Results for crystals with the cubic Laves structure that contain cobalt: density and lattice parameter a

Calculations with MACE-MPA-0 in MACE 0.3.16 yield the density and lattice parameter a of 9 crystals with the cubic Laves structure that contain cobalt, which the table collects. Mean atomic masses are given by the formula of each crystal and are not calculated results.

```
crystal  mean atomic mass (u)  density (g/cm³)  a (Å)
TaCo2                    99.6             13.0   6.74
HfCo2                    98.8             12.1   6.88
LuCo2                    97.6             10.9   7.09
Co2Mo                    71.3              9.8   6.61
NbCo2                    70.3              9.1   6.74
ZrCo2                    69.7              8.3   6.93
YCo2                     68.9              7.4   7.18
TiCo2                    55.2              7.3   6.69
AlCo2                    48.3              6.7   6.61
```

Knowing the density of a crystal here says little about its lattice parameter a. The series TiCo2 6.69 Å, ZrCo2 6.93 Å, HfCo2 6.88 Å replaces one element by the next one down its group, yet the lattice parameter a rises at some steps and falls at others.